# Calculated static permittivity, minimum direct gap and minimum optical phonon frequency for crystals that contain oxygen

The table below lists the static permittivity, minimum direct gap and minimum optical phonon frequency of 9 crystals that contain oxygen, all calculated with PBEsol in VASP.

| crystal | structure | static relative permittivity | minimum direct gap (eV) | min. optical phonon at Γ (cm⁻¹) |
|---|---|---|---|---|
| MgZnO2 | Pc | 7.5 | 1.9 | 100.8 |
| CsAlO2 | Fd-3m | 14.7 | 4.4 | -47.3 |
| SiSn3O8 | Immm | 14.7 | 1.4 | 98.8 |
| K2O | antifluorite | 8.7 | 2.4 | 155.7 |
| ZrHfSi2O8 | P-4m2 | 16.6 | 3.6 | 67.8 |
| Ba2CaWO6 | I4/m | 26.5 | 2.9 | 40.6 |
| ScInO3 | R3c | 16.5 | 2.8 | 140.8 |
| MgV2O6 | C2/m | 11.5 | 2.7 | 93.5 |
| La2HfPbO6 | R-3 | 38.0 | 2.6 | 77.3 |

By and large, the minimum direct gap falls as the minimum optical phonon frequency rises. Crystals whose minimum optical phonon frequency is higher tend to have a minimum direct gap that is smaller. K2O goes against this: its minimum optical phonon frequency is higher than that of SiSn3O8 (155.7 cm⁻¹ against 98.8 cm⁻¹), yet its minimum direct gap is larger (2.4 eV against 1.4 eV). For minimum direct gap, the extremes are CsAlO2 at 4.4 eV and SiSn3O8 at 1.4 eV, the former being the largest and the latter the smallest in the set. Where the table gives a phonon frequency below zero, read it as imaginary: the structure is not stable in this form.